## Net spin moments per atom computed for crystals of space group Pnma

Calculations with PBEsol in CP2K 2026.2 give the net spin moments per atom of the 7 crystals of space group Pnma shown in the table. The mean atomic mass follows from the formula alone and is not computed.

| crystal | net moment per atom (μB) | mean atomic mass (u) |
|---|---|---|
| MnPd2 | 1.5 | 89 |
| FeCoP | 0.7 | 49 |
| LaFeO3 | 0.6 | 49 |
| MnCoP | 1.0 | 48 |
| LaVO3 | 0.4 | 48 |
| FeP | 0.0 | 43 |
| VInO3 | 0.4 | 43 |

The largest net spin moment per atom in the table belongs to MnPd2, with 1.5 μB. The smallest belongs to FeP, with 0.0 μB. In general, the higher the mean atomic mass, the larger the net spin moment per atom, although the trend is not strict. An exception: LaFeO3 has a higher mean atomic mass than MnCoP (49 u and 48 u), but the net spin moment per atom of LaFeO3, 0.6 μB, is smaller than that of MnCoP, 1.0 μB.